## Crystals of space group Fm-3m: effective hole mass and maximum zone-centre phonon frequency without LO shift

We report the effective hole mass and maximum zone-centre phonon frequency without LO shift of 10 crystals of space group Fm-3m, calculated at the LDA level with VASP.

```
crystal    hole mass (mₑ)  max. phonon at Γ, no LO shift (cm⁻¹)
Tl2TeCl6            5.334                                310.55
Cs2RbBiF6           1.206                                491.36
Ba2ZrTiO6           1.112                                792.37
CaLi6Cl8            1.057                                392.78
Zn6SnO8             0.812                                602.20
Cs2AgBiF6           0.740                                470.52
Ba2TaAsO6           0.325                                799.08
Li3Sb               0.274                                352.06
Cs2InBiF6           0.251                                429.94
Na3Sb               0.170                                174.47
```

Among all entries, Tl2TeCl6 has the largest effective hole mass at 5.334 mₑ, while Na3Sb has the smallest at 0.170 mₑ. We see no systematic dependence of effective hole mass on maximum zone-centre phonon frequency without LO shift here.